The table lists the distance to the site's neighbours and change in volume per atom of 12 point defects in crystals that contain selenium. All values were calculated with r2SCAN+D3(BJ) in VASP 6.6.1.

| crystal | crystal structure | defect | mean distance to neighbours (Å) | change in volume (%) |
|---|---|---|---|---|
| Sb2Te2Se | P-1 | Br-doped, cell of 30 atoms | 3.177 | 1.42 |
| Hf4TeSe7 | Pm | 14.3% Bi | 3.054 | 2.83 |
| ZrHf2TiSe8 | P-3m1 | 3.12% Bi | 3.042 | 0.64 |
| HfSe2 | CdI2 type | Bi-doped, cell of 27 atoms | 3.003 | 1.28 |
| MoSeS | P-3m1 | 25% Sb | 2.860 | 1.79 |
| WMoTeSe3 | P3m1 | 25% In | 2.701 | 2.56 |
| ZrPt2Se6 | P-3m1 | Hf-doped, cell of 36 atoms | 2.658 | 0.12 |
| SnSeS | P3m1 | 8.33% P | 2.606 | -0.53 |
| NbSe2 | P-6m2 | As-doped, cell of 36 atoms | 2.564 | -0.27 |
| Mg2Al2Se5 | P-3m1 | Zn-doped, cell of 36 atoms | 2.446 | -0.30 |
| W4Te3Se5 | Cm | 10% P | 2.385 | -0.67 |
| Ga3InSe3S | P3m1 | Si-doped, cell of 32 atoms | 2.312 | -0.02 |

- Of all crystals listed, Br-doped Sb2Te2Se has the largest distance to the site's neighbours (3.177 Å). Si-doped Ga3InSe3S has the smallest distance to the site's neighbours (2.312 Å).
- Crystals with a larger distance to the site's neighbours tend to have a larger change in volume per atom. The trend is not strict.
- Compare ZrHf2TiSe8 with 3.12% Bi with WMoTeSe3 with 25% In. The distance to the site's neighbours is 3.042 Å for ZrHf2TiSe8 with 3.12% Bi and 2.701 Å for WMoTeSe3 with 25% In. The change in volume per atom, however, is 0.64 % for ZrHf2TiSe8 with 3.12% Bi and 2.56 % for WMoTeSe3 with 25% In, so that of ZrHf2TiSe8 with 3.12% Bi is smaller.
- Hf4TeSe7 with 14.3% Bi and ZrHf2TiSe8 with 3.12% Bi have nearly the same distance to the site's neighbours, at 3.054 Å and 3.042 Å. Their changes in volume per atom differ clearly, at 2.83 % and 0.64 %.